We calculate the mean nearest-neighbour distance and density of 14 crystals that contain phosphorus with MACE-MPA-0 in MACE and collect the values in the table below. We obtain the mean atomic mass from the formula, not from the calculations.

```
crystal       structure  mean atomic mass (u)  mean nearest-neighbour distance (Å)  density (g/cm³)
HfTiNb4Mn2P4         Pm                    69                                 2.48             7.85
MoP           NiAs type                    63                                 2.44             7.43
Ce2TaPO8             Cm                    52                                 1.90             7.01
Cd2BiPTe6          P31m                   123                                 2.81             6.38
CrGaP             P-62m                    51                                 2.44             6.28
La2PO2           I4/mmm                    68                                 2.56             5.61
In4Sb2AsP            Pm                   101                                 2.67             5.28
Ga5As4P            Imm2                    68                                 2.44             4.90
GaInAsP            Ima2                    73                                 2.48             4.78
AlGa5Sb3P3         P3m1                    69                                 2.47             4.58
AlGaSbP              Pm                    62                                 2.45             4.17
Al4GaSb3P2         Imm2                    60                                 2.52             3.90
MgBeGe2P4           I-4                    38                                 2.28             3.14
KNiP3O9              R3                    24                                 1.66             2.62
```

Crystals with a higher mean atomic mass mostly have a larger mean nearest-neighbour distance as well. Compare Ga5As4P with Al4GaSb3P2: Ga5As4P has the higher mean atomic mass (68 u versus 60 u) but the smaller mean nearest-neighbour distance (2.44 Å versus 2.52 Å).

The mean nearest-neighbour distance ranges from 1.66 Å for KNiP3O9 to 2.81 Å for Cd2BiPTe6. Ce2TaPO8 and CrGaP match closely in mean atomic mass, 52 u against 51 u, but not in mean nearest-neighbour distance, 1.90 Å against 2.44 Å.